Listed below are 19 crystals of four elements together with their net spin moment per atom, volume per atom and formation energy, as calculated with PBE+U using VASP. The mean atomic mass follows from the chemical formula, so it does not depend on the calculations.

| crystal | structure | net moment per atom (μB) | volume per atom (Å³) | formation energy (eV/atom) | mean atomic mass (u) |
|---|---|---|---|---|---|
| LuMn3Fe4O12 | Immm | 0.2 | 10.55 | -2.06 | 38 |
| Li2HfCoF8 | I-4 | 0.2 | 10.94 | -3.40 | 34 |
| Sc3Mn2FeO9 | P-1 | 0.5 | 11.04 | -2.86 | 30 |
| MgCoPtO4 | Imma | 0.0 | 11.35 | -1.73 | 49 |
| Mg2CoSi2O7 | P-42_1m | 0.0 | 12.08 | -2.75 | 23 |
| Na2VMn2O7 | P-1 | 0.6 | 12.24 | -2.11 | 27 |
| MnZn2FeF10 | P2_1/c | 0.0 | 13.20 | -2.64 | 31 |
| Na2VSi3O9 | R3 | 0.1 | 13.46 | -2.87 | 22 |
| V3CrHgO10 | C2/m | 0.1 | 13.88 | -2.02 | 38 |
| SrAlNiO4 | C2 | 0.0 | 14.36 | -2.48 | 34 |
| Ca2CrInO5 | Ima2 | 0.0 | 14.45 | -2.50 | 36 |
| K2Mn3Ge5O14 | P-1 | 0.2 | 14.66 | -2.11 | 35 |
| Co3Bi4O6F6 | P1 | 0.2 | 15.15 | -2.03 | 64 |
| La3MnSnO8 | Cmcm | 0.2 | 15.89 | -2.96 | 55 |
| Ta3V4ReO20 | Pm | 0.1 | 16.85 | -2.70 | 45 |
| Cs3MnZn2F9 | P6_3/mmc | 0.3 | 16.97 | -2.87 | 50 |
| Gd2MnGa6In2 | P4/mmm | 1.1 | 20.56 | -0.35 | 92 |
| SrGd2FeS5 | I4/mcm | 2.0 | 21.87 | -1.90 | 69 |
| CsRbMn2O3 | Pnma | 0.0 | 24.44 | -1.63 | 54 |

Crystals with a larger volume per atom tend to have a higher mean atomic mass as well. The trend does not hold for Na2VSi3O9 and LuMn3Fe4O12. Although the volume per atom of Na2VSi3O9 is larger, at 13.46 Å³ compared with 10.55 Å³, its mean atomic mass is lower: 22 u against 38 u. Another counterexample is given by SrAlNiO4 and MgCoPtO4. With 14.36 Å³, the volume per atom of SrAlNiO4 is larger than the 11.35 Å³ of MgCoPtO4, whereas the mean atomic mass of SrAlNiO4, 34 u, is lower than that of MgCoPtO4, 49 u. The volume per atom ranges from 10.55 Å³ for LuMn3Fe4O12 to 24.44 Å³ for CsRbMn2O3.